# Calculated work function and density of states near the Fermi level for films with (100) faces

Using VASP 6.6.1 with PBE, we calculated the work function and density of states near the Fermi level of 6 films with (100) faces. The table summarises these values. The crystal structures used here had been relaxed beforehand with PBEsol.

```
crystal	crystal structure	film	work function (eV)	DOS within 0.2 eV of the Fermi level (states/eV per atom)
CaGa(100)	Cmcm	5.9 Å	3.0	0.428
YNi2Si2(100)	I4/mmm	3.9 Å	4.2	0.780
Ni2Cu(100)	I4/mmm	6.2 Å	4.6	1.378
Ni2Cu5(100)	C2/m	12.3 Å	4.6	0.597
AlW2MoSi5(100)	–	12 Å, Al at the surface	4.6	0.553
VO2(100)	P4_2/mnm	11.3 Å	5.7	0.443
```

In this table, the density of states near the Fermi level and the work function show no clear relation to each other. The highest density of states near the Fermi level in the table belongs to Ni2Cu(100) (1.378 states/eV per atom). The lowest density of states near the Fermi level belongs to CaGa(100) (0.428 states/eV per atom).